For 8 films with (001) faces that contain fluorine we calculated the ionisation energy, band gap and surface energy with r2SCAN in GPAW, and the results are in the table below.

| crystal | crystal structure | film | ionisation energy (eV) | band gap (eV) | surface energy (J/m²) |
|---|---|---|---|---|---|
| NaBF4(001) | Cmcm | 10.3 Å | 9.717 | 8.779 | 0.2 |
| RbF(001) | rock salt | 17.2 Å | 6.049 | 5.701 | 0.2 |
| PbF2(001) | Pnma | 15.3 Å | 6.540 | 4.830 | 0.2 |
| NaF(001) | rock salt | 11.4 Å | 7.196 | 6.620 | 0.3 |
| CaZnF4(001) | I4_1/a | 8.2 Å | 8.547 | 5.800 | 0.6 |
| NaMgF3(001) | Pnma | 5.3 Å | 8.183 | 6.559 | 0.7 |
| ZnF2(001) | rutile | 4.7 Å | 8.026 | 4.552 | 0.9 |
| MgF2(001) | Pa-3 | 4.9 Å | 8.725 | 6.794 | 0.9 |

- There is a rough trend that the ionisation energy is higher where the band gap is larger.
- The trend breaks for RbF(001) and ZnF2(001). RbF(001) has a band gap of 5.701 eV and ZnF2(001) one of 4.552 eV, yet the ionisation energy is 6.049 eV for RbF(001) and 8.026 eV for ZnF2(001), so lower for RbF(001).
- The mean band gap is 7.319 eV for the 3 crystals that contain sodium and 5.535 eV for all other crystals in the table.
- With a band gap of 5.701 eV for RbF(001) and 5.800 eV for CaZnF4(001), the two are almost equal there, yet the ionisation energy is 6.049 eV against 8.547 eV.
- The band gap ranges from 4.552 eV for ZnF2(001) up to 8.779 eV for NaBF4(001).